**Change in volume per atom and distance to the site's neighbours of point defects in crystals that contain germanium**

Listed here are 12 point defects in crystals that contain germanium together with their change in volume per atom and distance to the site's neighbours. The calculations used rev-vdW-DF2 as implemented in VASP.

\begin{tabular}{lrrrr}
\hline
crystal & crystal structure & defect & change in volume (\%) & mean distance to neighbours (Å) \\
\hline
GeSnSe4 & P2/m & As-doped, cell of 24 atoms & 3.5 & 2.6242 \\
GeSnS2 & Pmn2\_1 & Se-doped, cell of 32 atoms & 0.7 & 2.7730 \\
CdGe2I6 & P-3m1 & In-doped, cell of 36 atoms & 0.7 & 3.1239 \\
ScGe2SbSe5 & P3m1 & 5\% Cl & 0.5 & 2.6650 \\
GeSn6C5 & P3m1 & 6.67\% N & 0.5 & 2.2374 \\
Ge2Sb2Te5 & P-3m1 & Br-doped, cell of 36 atoms & 0.0 & 3.0816 \\
Ge4Te3S & Pm & 12.5\% In, +4.5\% biaxial strain in the (010) plane & 0.0 & 2.7343 \\
GeBi2Sb2Te7 & P3m1 & 16.7\% Zr & -0.5 & 2.9506 \\
GeSb2Te4 & R3m & Al-doped, cell of 28 atoms & -0.7 & 2.7849 \\
Ge4SnTe4S & R3m & Se-doped, cell of 30 atoms & -1.0 & 2.9363 \\
GeSnO2 & P4/nmm & N-doped, cell of 32 atoms & -1.0 & 2.1648 \\
GeBiSbSe4 & R3m & Ti-doped, cell of 28 atoms & -2.2 & 2.6552 \\
\hline
\end{tabular}

The change in volume per atom and the distance to the site's neighbours of these crystals vary independently, as far as the table shows. At the top of the range in change in volume per atom stands As-doped GeSnSe4 with 3.5 %. At the bottom stands Ti-doped GeBiSbSe4 with -2.2 %.